For 6 films with (110) faces, the density of states near the Fermi level and work function listed here were calculated with PBEsol, using GPAW with local orbitals. Structural relaxation preceded these calculations and was done with r2SCAN.

| crystal | crystal structure | film | DOS within 0.2 eV of the Fermi level (states/eV per atom) | work function (eV) |
|---|---|---|---|---|
| ScS(110) | rock salt | 5.5 Å | 0.62 | 2.95 |
| LiMgPdSn(110) | F-43m | 4.5 Å | 0.44 | 3.87 |
| TaO2(110) | I4_1/amd | 5.7 Å | 0.38 | 3.99 |
| TiAu4(110) | I4/m | 4.6 Å | 0.88 | 4.54 |
| GaSnTe2(110) | P4/mmm | 15.2 Å | 0.50 | 4.65 |
| MnPt(110) | P4/mmm | 10.1 Å | 0.60 | 4.75 |

Across these crystals, the density of states near the Fermi level does not follow the work function in any evident way.